# Data brief on films that contain nickel: mean nearest-neighbour distance, density of states near the Fermi level and work function

For 12 films that contain nickel, I give the mean nearest-neighbour distance, density of states near the Fermi level and work function below. These are calculated values, obtained with PBE as implemented in VASP.

| crystal | crystal structure | film | mean nearest-neighbour distance (Å) | DOS within 0.2 eV of the Fermi level (states/eV per atom) | work function (eV) |
|---|---|---|---|---|---|
| YAlNi(10-10) | P-62m | 18.1 Å | 2.661 | 0.8 | 3.027 |
| CrNiTe2(010) | Imm2 | 5.7 Å | 2.647 | 0.8 | 4.683 |
| Ni3Pt(111) | Cu3Au type | 6.3 Å | 2.541 | 1.9 | 5.145 |
| CoNiPt(001) | – | 13 Å, Pt at the surface | 2.534 | 1.3 | 5.011 |
| LaNiIrAs2(100) | P4/nmm | 8.7 Å | 2.524 | 0.7 | 4.012 |
| Ni2Ge(010) | Pnma | 3.8 Å | 2.420 | 1.2 | 4.679 |
| NiPdSiGe(010) | Pmn2_1 | 17.1 Å | 2.386 | 0.4 | 4.706 |
| TiNiSi4(11-20) | R-3m | 7.3 Å | 2.346 | 0.5 | 4.540 |
| NiSi(001) | – | 11 Å, Ni at the surface | 2.335 | 0.4 | 4.710 |
| NiAs2(001) | Pa-3 | 11.6 Å | 2.332 | 0.3 | 4.714 |
| Ni2SiGe(001) | P2_1 | 14.1 Å | 2.331 | 0.5 | 4.489 |
| NiO(001) | – | 8 Å, Ni at the surface | 2.082 | 0.5 | 4.397 |

Where the mean nearest-neighbour distance is larger, the density of states near the Fermi level is usually higher too. I note an exception in YAlNi(10-10) and CoNiPt(001). The mean nearest-neighbour distance is 2.661 Å for YAlNi(10-10) and 2.534 Å for CoNiPt(001), and the density of states near the Fermi level is 0.8 states/eV per atom and 1.3 states/eV per atom, so the density of states near the Fermi level of YAlNi(10-10) is lower. YAlNi(10-10) has the largest mean nearest-neighbour distance here (2.661 Å), while NiO(001) has the smallest (2.082 Å).